For 11 point defects in crystals that contain antimony, the distance to the site's neighbours and change in volume per atom given below were calculated at the SevenNet-l3i5+D3(BJ) level using SevenNet.

```json
[
  {"crystal": "SbSI", "crystal structure": "Pnma", "defect": "Si-doped, cell of 24 atoms", "mean distance to neighbours (Å)": 2.1839, "change in volume (%)": -0.090},
  {"crystal": "AlIn2SbP2", "crystal structure": "P3m1", "defect": "Ru-doped, cell of 36 atoms", "mean distance to neighbours (Å)": 2.2742, "change in volume (%)": -2.408},
  {"crystal": "SbAs5Te7Se2", "crystal structure": "P3m1", "defect": "S-doped, cell of 45 atoms", "mean distance to neighbours (Å)": 2.5153, "change in volume (%)": -0.410},
  {"crystal": "In6SbAs5", "crystal structure": "Pm", "defect": "16.7% Cd", "mean distance to neighbours (Å)": 2.6342, "change in volume (%)": -0.984},
  {"crystal": "Sb2Te2Se", "crystal structure": "R3m", "defect": "Ti-doped, cell of 35 atoms", "mean distance to neighbours (Å)": 2.7076, "change in volume (%)": -1.025},
  {"crystal": "Sb2Se3", "crystal structure": "Pnma", "defect": "As-doped, cell of 40 atoms", "mean distance to neighbours (Å)": 2.7207, "change in volume (%)": -0.616},
  {"crystal": "Sb4S4I3Br", "crystal structure": "Pm", "defect": "Cl-doped, cell of 24 atoms", "mean distance to neighbours (Å)": 2.7927, "change in volume (%)": 1.478},
  {"crystal": "InSb", "crystal structure": "wurtzite", "defect": "5.56% Te", "mean distance to neighbours (Å)": 2.9375, "change in volume (%)": 0.208},
  {"crystal": "BiSb3Te3Se3", "crystal structure": "R3m", "defect": "Cl-doped, cell of 30 atoms", "mean distance to neighbours (Å)": 3.0861, "change in volume (%)": 0.684},
  {"crystal": "Sb2TeSe2", "crystal structure": "R-3m", "defect": "Pb-doped, cell of 35 atoms", "mean distance to neighbours (Å)": 3.0926, "change in volume (%)": 0.782},
  {"crystal": "BiSbTe2Se", "crystal structure": "Pm", "defect": "25% I", "mean distance to neighbours (Å)": 3.4578, "change in volume (%)": 4.228}
]
```

Of all entries, the distance to the site's neighbours is largest for BiSbTe2Se with 25% I, at 3.4578 Å, and smallest for Si-doped SbSI, at 2.1839 Å. The table shows a tendency for change in volume per atom and distance to the site's neighbours to increase together: where the change in volume per atom is larger, the distance to the site's neighbours is mostly larger.

Si-doped SbSI and Ti-doped Sb2Te2Se run against this tendency. The change in volume per atom of Si-doped SbSI is larger (-0.090 % against -1.025 %), yet its distance to the site's neighbours is smaller (2.1839 Å against 2.7076 Å). Averaged over the 5 crystals that contain tellurium, the distance to the site's neighbours is 2.9719 Å. For the remaining crystals the mean is 2.5905 Å.